### Data brief: maximum atomic spin moment, mean nearest-neighbour distance and density of crystals of space group P-6m2

This brief covers 9 crystals of space group P-6m2. Their maximum atomic spin moment, mean nearest-neighbour distance and density were calculated with rev-vdW-DF2, run in VASP.

```
crystal   max. spin moment of an atom (μB)  mean nearest-neighbour distance (Å)  density (g/cm³)
TaCrTe4                               2.35                                 2.75             7.85
TaFeTe4                               1.78                                 2.71             8.23
FeSbSe4                               1.94                                 2.64             6.13
VCoTe4                                0.74                                 2.63             7.10
MnWP2Br2                              4.31                                 2.54             5.44
MoSbF                                 1.70                                 2.54             7.05
Mn2PBr                                4.03                                 2.31             4.33
VFeBr2N2                              3.30                                 2.10             4.90
VCrN2Cl2                              3.54                                 2.06             3.57
```

TaCrTe4 has the largest mean nearest-neighbour distance (2.75 Å), while VCrN2Cl2 has the smallest mean nearest-neighbour distance (2.06 Å). Where the mean nearest-neighbour distance is larger, the density is mostly higher too. Compare TaCrTe4 with TaFeTe4: the mean nearest-neighbour distance is 2.75 Å against 2.71 Å, so larger for TaCrTe4, while the density of TaCrTe4 is lower, 7.85 g/cm³ against 8.23 g/cm³.